The table lists the mean nearest-neighbour distance, formation energy and density of 11 crystals of space group P3m1 that contain arsenic, calculated with PET-OMat-S in UPET.

```
crystal       mean nearest-neighbour distance (Å)  formation energy (eV/atom)  density (g/cm³)
InB2As2P                                     2.14                        0.03            4.986
Ga3InAs2N2                                   2.19                        0.01            5.680
Al2In4As3N3                                  2.24                       -0.07            5.330
AlIn2BAs4                                    2.42                        0.01            4.893
Al2GaAs2P                                    2.43                       -0.47            3.718
ScAlIn4As5N                                  2.47                       -0.27            4.898
Al2Ga3In3As8                                 2.53                       -0.30            4.840
AlInAs2                                      2.54                       -0.33            4.577
AlIn7Sb5As3                                  2.74                       -0.14            5.215
In4Sb3As                                     2.80                       -0.13            5.359
Cs3SbAsI9                                    3.19                       -1.00            4.304
```

InB2As2P and Cs3SbAsI9 mark the two ends of the formation energy range, at 0.03 eV/atom and -1.00 eV/atom respectively. A higher formation energy is, for most entries, accompanied by a higher density. Compared with In4Sb3As, InB2As2P combines a higher formation energy (0.03 eV/atom versus -0.13 eV/atom) with a lower density (4.986 g/cm³ versus 5.359 g/cm³), contrary to the tendency stated above.

Whether each of these crystals can actually be made is not established by such calculations. Some are known only on paper.